A table of band gaps for crystals that contain indium

Here we summarize LDA calculations in GPAW of the band gaps for 20 crystals that contain indium. Before these calculations, all structures had been relaxed with HSE06. Note that the mean atomic mass comes from the formula alone, not from the calculations.

| crystal | structure | mean atomic mass (u) | band gap (eV) |
|---|---|---|---|
| InP | wurtzite | 72.9 | 0.4 |
| In2S3 | Cc | 65.2 | 1.5 |
| InBiO3 | Cm | 74.4 | 2.5 |
| ScIn2Cu3O6 | C2/m | 46.8 | 1.1 |
| InCdSbSe | R3m | 107.0 | 0.0 |
| Ga2In3P5 | I-4m2 | 63.9 | 0.7 |
| Li2InBS4 | I-4 | 33.5 | 2.9 |
| In2CdSiO6 | R-3 | 46.6 | 1.2 |
| Na2InH4IO4 | P4/nmm | 29.6 | 2.9 |
| ScInAu2S4 | P222_1 | 85.2 | 1.2 |
| AlInAs2 | P3m1 | 72.9 | 0.2 |
| YIn3O6 | R3 | 52.9 | 2.0 |
| In2TeS4 | I4/m | 69.4 | 1.4 |
| Na2InH4O4F | P4/nmm | 20.7 | 3.1 |
| AlGa3In6P10 | C2 | 61.7 | 0.8 |
| YInO3 | R3c | 50.3 | 2.6 |
| Al3GaIn6P10 | C2 | 57.5 | 1.0 |
| Al2In3P5 | I-4m2 | 55.3 | 1.1 |
| Ga3In2As5 | Imm2 | 81.3 | 0.0 |
| LiInCd2Se4 | I-42m | 82.8 | 0.9 |

Averaged over the 7 crystals that contain oxygen, the band gap is 2.2 eV. For the rest of the table it is 0.9 eV. In general, crystals with a higher mean atomic mass have a smaller band gap, although the relation is only approximate. One exception is InBiO3, with a mean atomic mass of 74.4 u and a band gap of 2.5 eV, compared with Al3GaIn6P10, with a mean atomic mass of 57.5 u and a band gap of 1.0 eV. Its mean atomic mass is higher, but its band gap is larger. Comparing ScInAu2S4 with Ga2In3P5 gives a further exception. The mean atomic mass is higher for ScInAu2S4 (85.2 u against 63.9 u), but the band gap of ScInAu2S4 is larger (1.2 eV against 0.7 eV). These calculations do not settle whether each crystal can be made. A few of them have so far been described only on paper.